**The maximum atomic spin moment and gap between filled and empty levels of point defects in crystals that contain oxygen**

Here we look at 12 point defects in crystals that contain oxygen. For each one, the table gives the maximum atomic spin moment and gap between filled and empty levels, calculated with r2SCAN+rVV10 using the unnamed code. Before these calculations, the crystal structures had been relaxed with a different method, r2SCAN.

| crystal | crystal structure | defect | max. spin moment of an atom (μB) | gap between filled and empty levels (eV) |
|---|---|---|---|---|
| MnMoO4 | P2/c | Mo vacancy, cell of 23 atoms | 2.86 | 0.000 |
| Ba2MnMoO6 | Fm-3m | H interstitial, cell of 31 atoms | 4.06 | 0.000 |
| KPd2O3 | R-3m | Ba-doped, cell of 48 atoms | 0.50 | 0.000 |
| LuAsO4 | I4_1/amd | Lu vacancy, cell of 47 atoms | 0.25 | 0.000 |
| Zn3CdO4 | P3m1 | N-doped, cell of 48 atoms | 0.35 | 0.000 |
| PbTiO3 | P4mm | P-doped, cell of 40 atoms | 0.15 | 0.090 |
| Ba2LaRuO6 | P-1 | Ir-doped, cell of 40 atoms | 1.81 | 0.095 |
| ZrO2 | Pca2_1 | Zr vacancy, cell of 23 atoms | 0.88 | 0.202 |
| CaMo2PbO8 | I-4 | H interstitial, cell of 25 atoms | 0.41 | 0.860 |
| B3BiO6 | C2 | Sn-doped, cell of 40 atoms | 0.09 | 1.225 |
| MnNiO3 | R-3 | O interstitial, cell of 41 atoms | 2.42 | 1.532 |
| Ga2O3 | C2/m | Fe-doped, cell of 40 atoms | 4.05 | 2.113 |

Of all the crystals in the table, the H interstitial in Ba2MnMoO6 has the largest maximum atomic spin moment, 4.06 μB, and Sn-doped B3BiO6 has the smallest, 0.09 μB. In this table, the gap between filled and empty levels and the maximum atomic spin moment are not related in any clear way. On average, the maximum atomic spin moment is 3.11 μB for the 3 crystals that contain manganese and 0.94 μB for the remaining ones.